### Table of mean nearest-neighbour distance and Fermi velocity for crystals that contain hafnium

The table lists the mean nearest-neighbour distance and Fermi velocity of 19 crystals that contain hafnium, calculated with rev-vdW-DF2 in CP2K.

<table>
<tr><th>crystal</th><th>mean nearest-neighbour distance (Å)</th><th>mean Fermi velocity (×10⁵ m/s)</th></tr>
<tr><td>ZrHfN2 (P4/mmm)</td><td>2.2777</td><td>10.09</td></tr>
<tr><td>Hf2CN (R-3m)</td><td>2.2732</td><td>9.18</td></tr>
<tr><td>Hf2CN (P4/mmm)</td><td>2.2845</td><td>9.13</td></tr>
<tr><td>ZrHfCN (R3m)</td><td>2.2851</td><td>8.50</td></tr>
<tr><td>HfTaC2 (P4/mmm)</td><td>2.2578</td><td>8.19</td></tr>
<tr><td>HfTaC2 (R-3m)</td><td>2.2483</td><td>7.56</td></tr>
<tr><td>HfRu (CsCl type)</td><td>2.7981</td><td>7.04</td></tr>
<tr><td>HfN (NiAs type)</td><td>2.2876</td><td>5.98</td></tr>
<tr><td>HfPdBi (I4mm)</td><td>2.9145</td><td>5.62</td></tr>
<tr><td>HfNbCN (P3m1)</td><td>2.2308</td><td>4.87</td></tr>
<tr><td>Hf2SiGe (Pmmm)</td><td>2.7211</td><td>4.86</td></tr>
<tr><td>HfRh3 (Cu3Au type)</td><td>2.7788</td><td>4.21</td></tr>
<tr><td>HfVCN (P3m1)</td><td>2.1377</td><td>4.19</td></tr>
<tr><td>HfN (wurtzite)</td><td>2.1115</td><td>4.15</td></tr>
<tr><td>HfWCN (P3m1)</td><td>2.1876</td><td>4.11</td></tr>
<tr><td>Hf2PN (R-3m)</td><td>2.3661</td><td>4.09</td></tr>
<tr><td>HfTeSe (P3m1)</td><td>2.7558</td><td>3.57</td></tr>
<tr><td>HfTeS (P3m1)</td><td>2.6656</td><td>3.47</td></tr>
<tr><td>HfAu2 (I4/mmm)</td><td>2.8965</td><td>3.19</td></tr>
</table>

Across these crystals, the Fermi velocity gives no clear guide to the mean nearest-neighbour distance. With almost equal Fermi velocity, 4.21 ×10⁵ m/s for HfRh3 and 4.19 ×10⁵ m/s for HfVCN, the two differ clearly in mean nearest-neighbour distance: 2.7788 Å against 2.1377 Å.